This table covers 16 crystals of space group P3m1 that contain sulfur. For each crystal it gives elastic constant C11, lattice parameter a and Young's modulus, as calculated with SevenNet-l3i5+D3(BJ) in SevenNet 0.13.0.

| crystal | C11 (GPa) | a (Å) | Young's modulus (GPa) |
|---|---|---|---|
| Cd3Hg3Se5S | 65.61 | 4.321 | 31.0 |
| Mg3Cd3Se5S | 70.97 | 4.245 | 39.2 |
| GaIn3Se3S | 65.31 | 3.933 | 31.4 |
| Al4Te2SeS | 62.29 | 3.862 | 28.7 |
| Ga4TeSe2S | 62.41 | 3.799 | 29.1 |
| HfSn3Se6S2 | 98.08 | 3.763 | 44.3 |
| Zr2Se3S | 101.31 | 3.716 | 55.7 |
| Al4TeSeS2 | 72.22 | 3.716 | 32.2 |
| Al4Se3S | 90.83 | 3.693 | 36.9 |
| Sn3SeS5 | 109.96 | 3.689 | 48.0 |
| Sn4SeS7 | 108.74 | 3.682 | 44.9 |
| ZrHfSn2Se2S6 | 110.71 | 3.677 | 46.9 |
| Ga3InS4 | 89.13 | 3.664 | 34.1 |
| TiSnSe2S2 | 108.82 | 3.607 | 47.7 |
| GeSeS | 113.45 | 3.521 | 51.4 |
| Mo4SeS7 | 189.20 | 3.168 | 67.8 |

Of the crystals in the table, Cd3Hg3Se5S has the largest lattice parameter a, at 4.321 Å. The smallest lattice parameter a belongs to Mo4SeS7, at 3.168 Å. In most pairs of crystals, the one with the larger lattice parameter a has the lower elastic constant C11. The tendency fails for Cd3Hg3Se5S and Al4Te2SeS. The lattice parameter a is 4.321 Å for Cd3Hg3Se5S and 3.862 Å for Al4Te2SeS. The elastic constant C11 is 65.61 GPa for Cd3Hg3Se5S and 62.29 GPa for Al4Te2SeS, so that of Cd3Hg3Se5S is higher.